Crystals that contain oxygen: mean nearest-neighbour distance, band gap and effective electron mass

Below are 13 crystals that contain oxygen. Their mean nearest-neighbour distance, band gap and effective electron mass were calculated using r2SCAN as implemented in VASP.

```
crystal             mean nearest-neighbour distance (Å)  band gap (eV)  electron mass (mₑ)
Ag2CO3 (P6_3/mmc)                                 1.698            1.1               0.520
TiGeO4 (R-3m)                                     1.748            4.5               3.388
HfGeO4 (P-6m2)                                    1.779            5.1               0.686
TiGeN2O (Cc)                                      1.801            3.0               2.155
ZrHf2GeO8 (Pm)                                    1.902            4.3               0.622
Mg2AlGa3O8 (R-3m)                                 1.949            4.3               0.323
Cu2WSnO6 (R-3)                                    1.965            0.8               0.942
TaInO4 (Cmmm)                                     2.008            3.0               0.723
La2MgGeO6 (P4/mmm)                                2.038            3.5               0.537
ZrHfO4 (Pmmn)                                     2.064            4.8               1.001
SrCaHf2O6 (Amm2)                                  2.146            4.4               0.562
NaCaHfNbO6 (F-43m)                                2.150            3.0               0.522
Zr3HfO8 (P4/mmm)                                  2.196            3.9               0.884
```

At the top end, HfGeO4 reaches a band gap of 5.1 eV, and at the bottom end Cu2WSnO6 has 0.8 eV. Across these crystals, the effective electron mass shows no clear trend with the band gap. Averaged over the 6 crystals that contain hafnium, the band gap is 4.2 eV. For the others it is 2.9 eV.